## Calculated density of states near the Fermi level and volume per atom for crystals that contain indium

The values below were calculated, not measured. They cover density of states near the Fermi level and volume per atom for 14 crystals that contain indium and were obtained with WC in SIESTA 5.4.2.

| crystal | structure | DOS within 0.2 eV of the Fermi level (states/eV per atom) | volume per atom (Å³) |
|---|---|---|---|
| Ga2In3Sb4As | R3m | 0.041 | 31.419 |
| InSb2P3 | P-6m2 | 0.341 | 26.580 |
| InSe | rock salt | 0.499 | 25.262 |
| In8CdFe | C222 | 0.574 | 24.490 |
| In4AgAu | P4/mmm | 0.377 | 24.056 |
| In4CuAu | P4/mmm | 0.337 | 22.373 |
| In2Au3Bi | C2/m | 0.375 | 21.930 |
| YInPt | P-62m | 0.666 | 21.311 |
| In2Cu | CdI2 type | 0.343 | 20.252 |
| In3Cu2Ag5 | Pm | 0.311 | 18.241 |
| In3Ni2Pd | Cmmm | 0.501 | 18.149 |
| InAu2Pd | I-4m2 | 0.388 | 17.336 |
| InAgO | P4/mmm | 0.240 | 17.107 |
| In2Co2NiAu | P3m1 | 0.880 | 14.551 |

The data gave no sign of a clear link between volume per atom and density of states near the Fermi level. The largest volume per atom was found for Ga2In3Sb4As, at 31.419 Å³. The smallest volume per atom was that of In2Co2NiAu, at 14.551 Å³.